Here we look at 7 crystals that contain scandium. For each one, the minimum direct gap and effective electron mass were calculated with SCAN, using GPAW. Note for beginners: the structures were not relaxed with the same method. That step was done beforehand with PBEsol.

```
crystal,structure,minimum direct gap (eV),electron mass (mₑ)
Sc2InBiO6,Cm,3.0,1.420
LaScO3,P3m1,4.2,1.003
Sc2InN3,P-3m1,2.6,0.544
Sc2GaInO6,Cm,3.4,0.428
ScInN2,Pm,2.0,0.383
ScGaN2,P3m1,2.7,0.220
ScInN2,P4/mmm,1.4,0.136
```

In most cases, a crystal whose minimum direct gap is larger also has a larger effective electron mass. Compare LaScO3 with Sc2InBiO6. Although LaScO3 has the larger minimum direct gap of the two (4.2 eV and 3.0 eV), its effective electron mass of 1.003 mₑ is smaller than the 1.420 mₑ of Sc2InBiO6. The largest effective electron mass in this table is that of Sc2InBiO6, 1.420 mₑ, while the smallest is that of ScInN2 (P4/mmm), 0.136 mₑ.